# The mean nearest-neighbour distance, minimum direct gap and effective hole mass of crystals of four elements

The values in the table below are the mean nearest-neighbour distance, minimum direct gap and effective hole mass of 12 crystals of four elements, calculated with LDA using GPAW.

| crystal | mean nearest-neighbour distance (Å) | minimum direct gap (eV) | hole mass (mₑ) |
|---|---|---|---|
| YTaSi2O8 (I-4m2) | 1.7139 | 3.74 | 2.377 |
| La2LuScO6 (P-6m2) | 2.1437 | 3.36 | 2.241 |
| SiGe2SnO8 (Cmm2) | 1.8405 | 2.00 | 1.312 |
| Mg2SiSnN4 (I-4) | 1.8712 | 2.64 | 1.072 |
| ZnAlBS4 (I-4) | 2.0160 | 2.93 | 1.028 |
| Na2TeH2O (Pm) | 1.6350 | 1.66 | 0.665 |
| MgBeHgS3 (P3m1) | 2.2594 | 1.28 | 0.547 |
| BeCdSeS (P3m1) | 2.2128 | 1.82 | 0.444 |
| GaB2As2P (P3m1) | 2.0603 | 1.26 | 0.251 |
| Al4SbAs2P (P-42m) | 2.4337 | 0.56 | 0.246 |
| GaInSeS (P6_3mc) | 2.4726 | 0.79 | 0.224 |
| Al2InAs2P (Imm2) | 2.4060 | 1.50 | 0.217 |

The effective hole mass and the minimum direct gap broadly go together here, so that a larger effective hole mass usually comes with a larger minimum direct gap. An example that does not follow the pattern is SiGe2SnO8, whose effective hole mass of 1.312 mₑ exceeds the 1.028 mₑ of ZnAlBS4, while the minimum direct gap of SiGe2SnO8 (2.00 eV) is smaller than that of ZnAlBS4 (2.93 eV). GaB2As2P is likewise out of line when set next to Al2InAs2P. It has the larger effective hole mass of the two (0.251 mₑ, against 0.217 mₑ for Al2InAs2P), while its minimum direct gap of 1.26 eV is smaller than the 1.50 eV found for Al2InAs2P. No crystal in the table has an effective hole mass above that of YTaSi2O8, which is 2.377 mₑ, or below that of Al2InAs2P, which is 0.217 mₑ.

These calculations do not settle whether each of these crystals can be made, and some of them exist only on paper.